Calculated mean nearest-neighbour distance and surface energy of films that contain thorium

In this example, 13 films that contain thorium are compared. Their mean nearest-neighbour distance and surface energy were calculated with PBEsol, using the unnamed code.

| crystal | crystal structure | film | mean nearest-neighbour distance (Å) | surface energy (J/m²) |
|---|---|---|---|---|
| ThGe2(001) | Cmcm | 9.9 Å | 2.730 | 1.17 |
| ThPb(11-20) | R-3m | 7.0 Å | 3.287 | 1.07 |
| ThNi(100) | Pnma | 13.9 Å | 2.699 | 1.65 |
| ThNi2P2(100) | P4/nmm | 4.1 Å | 2.341 | 1.36 |
| Th3LaZn2(110) | Fmm2 | 4.8 Å | 2.935 | 1.16 |
| ThPd(001) | Pnma | 8.7 Å | 2.851 | 1.56 |
| Th2Cu(101) | I4/mcm | 6.7 Å | 2.848 | 1.42 |
| ThB12(001) | Fm-3m | 3.8 Å | 1.719 | 3.57 |
| ThN(001) | rock salt | 5.1 Å | 2.239 | 1.41 |
| Th2Ga(101) | I4/mcm | 9.1 Å | 3.016 | 1.38 |
| ThSeO(100) | P4/nmm | 10.0 Å | 2.543 | 1.15 |
| ThNa2F6(10-10) | P-62m | 20.7 Å | 2.264 | 0.25 |
| ThGa4Co(110) | Cmcm | 11.9 Å | 2.519 | 1.49 |

From these values, no clear connection between mean nearest-neighbour distance and surface energy can be drawn.